**Effective hole mass, effective electron mass, mean nearest-neighbour distance and minimum direct gap of crystals that contain strontium**

Below are 9 crystals that contain strontium. For each, effective hole mass, effective electron mass, mean nearest-neighbour distance and minimum direct gap were calculated with PBEsol, using VASP 6.6.1. Limitation: the calculations do not establish that each crystal can be made. Some are purely hypothetical.

\begin{tabular}{lrrrr}
\hline
crystal & hole mass (mₑ) & electron mass (mₑ) & mean nearest-neighbour distance (Å) & minimum direct gap (eV) \\
\hline
SrHfAl2O6 (I-42m) & 0.964 & 1.16 & 1.9751 & 3.213 \\
SrGe6N8 (Imm2) & 1.311 & 0.89 & 1.8830 & 3.198 \\
Sr3HfTiO7 (I4mm) & 1.380 & 0.65 & 2.1230 & 2.099 \\
SrTiO3 (P6\_3/mmc) & 1.442 & 0.61 & 2.0773 & 1.793 \\
Sr3HfGeO7 (I4mm) & 1.449 & 0.52 & 2.0946 & 3.152 \\
Sr3ZrHfO7 (I4mm) & 1.361 & 0.52 & 2.1816 & 3.443 \\
Sr2SO (R-3m) & 0.603 & 0.44 & 2.7214 & 2.677 \\
CsSr2AsI2 (P-6m2) & 0.767 & 0.26 & 3.3464 & 0.598 \\
Sr2AuP (Heusler) & 0.152 & 0.13 & 3.2120 & 0.891 \\
\hline
\end{tabular}

The mean nearest-neighbour distance is largest for CsSr2AsI2 (3.3464 Å) and smallest for SrGe6N8 (1.8830 Å). Sorted by mean nearest-neighbour distance, the crystals show a mostly falling effective electron mass. A crystal with a larger mean nearest-neighbour distance usually has a smaller effective electron mass. SrHfAl2O6 does not follow this. Its mean nearest-neighbour distance is larger than that of SrGe6N8, 1.9751 Å against 1.8830 Å. Yet its effective electron mass is larger: 1.16 mₑ against 0.89 mₑ.